**Minimum optical phonon frequency and formation energy across a set of crystals of three elements**

Using Quantum ESPRESSO with PBEsol, the minimum optical phonon frequency and formation energy were calculated for 13 crystals of three elements. The table below shows what came out.

| crystal | structure | min. optical phonon at Γ (cm⁻¹) | formation energy (eV/atom) |
|---|---|---|---|
| LiInC | half-Heusler | 382.1 | 0.399 |
| TiAlN2 | P-4m2 | 250.3 | -1.314 |
| V4C3N | Pm-3m | 220.6 | -0.708 |
| ZrNbN2 | P-6m2 | 163.8 | -1.617 |
| TaInPt | half-Heusler | 152.3 | -0.374 |
| AlCuRh2 | P4/mmm | 97.1 | -0.517 |
| Ba2SbCl | R-3m | 72.4 | -1.633 |
| Al2AsP | Pmn2_1 | 71.6 | -0.503 |
| Li2NbSe2 | P-4m2 | 32.3 | -0.568 |
| CdCN2 | I-42d | 29.5 | 0.082 |
| Zn3PbTe4 | P-43m | 28.2 | -0.229 |
| TaInO4 | P-4m2 | -67.0 | -2.326 |
| YGa2N3 | Immm | -250.4 | -0.651 |

Of all the crystals in the table, LiInC has the highest minimum optical phonon frequency, at 382.1 cm⁻¹, and YGa2N3 has the lowest minimum optical phonon frequency, at -250.4 cm⁻¹. The minimum optical phonon frequency and the formation energy show no clear connection in these results. It is instructive to compare Ba2SbCl with Al2AsP. Their minimum optical phonon frequency is almost the same (72.4 cm⁻¹ and 71.6 cm⁻¹), yet the formation energy is -1.633 eV/atom for Ba2SbCl and -0.503 eV/atom for Al2AsP. We can split the table into two groups. The 3 crystals that contain carbon have an average minimum optical phonon frequency of 210.7 cm⁻¹, and the other crystals average 55.1 cm⁻¹.

Some frequencies in the table are listed as negative. This is the usual way to show an imaginary frequency, and it means the structure in this form is not stable.